All entries in the table come from PBE calculations in the unnamed code and give the mean nearest-neighbour distance and net spin moment per atom of 17 films that contain iron.

| crystal | crystal structure | film | mean nearest-neighbour distance (Å) | net moment per atom (μB) |
|---|---|---|---|---|
| Fe2O3(0001) | R-3c | 8.9 Å | 1.8731 | 1.2 |
| FeO(101) | P4_2/mmc | 9.9 Å | 1.8891 | 1.5 |
| FeCoB2(010) | P2_1/m | 6.0 Å | 1.9243 | 0.3 |
| Fe3CoB2(110) | Fmm2 | 5.4 Å | 2.0565 | 1.3 |
| Fe5Ni(11-20) | R-3m | 5.8 Å | 2.3260 | 2.5 |
| Mn3Fe3Si4Ge8(100) | – | 9 Å, Si at the surface | 2.3797 | 0.5 |
| Fe3Si(110) | Fm-3m | 9.9 Å | 2.4137 | 1.4 |
| Ga2Fe3Co5(110) | – | 10 Å, Ga at the surface | 2.4155 | 1.5 |
| Fe4Co(110) | I4/m | 4.5 Å | 2.4221 | 2.6 |
| FeNi3(100) | Pmmn | 4.1 Å | 2.4257 | 1.2 |
| TiFe2Co3(110) | – | 12 Å, Ti at the surface | 2.4333 | 1.5 |
| Fe3Ni2(001) | C2/m | 11.0 Å | 2.4533 | 1.9 |
| Fe3CoNi2(110) | Pmmm | 6.2 Å | 2.4864 | 1.9 |
| FeNi6Pt(111) | – | 8 Å, Fe at the surface | 2.4989 | 0.9 |
| GaFe3(111) | – | 8 Å, Fe at the surface | 2.5233 | 1.8 |
| ScTaFeCo(110) | P4mm | 8.7 Å | 2.5267 | 0.0 |
| FeCoPd2(110) | Pmmm | 8.8 Å | 2.5423 | 1.4 |

- Knowing the mean nearest-neighbour distance of a crystal here says little about its net spin moment per atom.
- FeCoPd2(110) has the largest mean nearest-neighbour distance (2.5423 Å) and Fe2O3(0001) the smallest mean nearest-neighbour distance (1.8731 Å).
- Fe4Co(110) and FeNi3(100) have nearly the same mean nearest-neighbour distance, 2.4221 Å and 2.4257 Å, but their net spin moment per atom differs clearly, 2.6 μB against 1.2 μB.